## Computed minimum direct gaps of crystals that contain nitrogen

LDA calculations in VASP 6.6.1 gave the minimum direct gaps listed here for 12 crystals that contain nitrogen. Relaxation of the structures had been done with r2SCAN+D3(BJ), ahead of the calculations listed here. The mean atomic mass came from the formula, not from the calculations.

| crystal | structure | mean atomic mass (u) | minimum direct gap (eV) |
|---|---|---|---|
| ZnH10C10I4N2 | P2_1/c | 27.08 | 1.094 |
| H3Se2C4NO | P-1 | 21.73 | 0.655 |
| ZnH10C10Br4N2 | P2_1/c | 20.12 | 1.656 |
| ZnH10C10N2F4 | P2_1/c | 11.10 | 2.733 |
| AlB3N4 | Imm2 | 14.43 | 2.704 |
| H3C8NOF2 | P2_1/c | 11.14 | 0.925 |
| H6C14SN2OF2 | P-1 | 11.09 | 0.267 |
| H2C9S2I2N2 | P-1 | 26.83 | 1.410 |
| AlBN2 | Imm2 | 16.45 | 2.651 |
| H2C9S2N2Cl2 | P-1 | 16.07 | 1.244 |
| B2PN | Amm2 | 16.65 | 1.148 |
| B2AsN | Amm2 | 27.64 | 0.683 |

The data gave no sign of a clear link between minimum direct gap and mean atomic mass. The minimum direct gap ranged from 0.267 eV for H6C14SN2OF2 to 2.733 eV for ZnH10C10N2F4.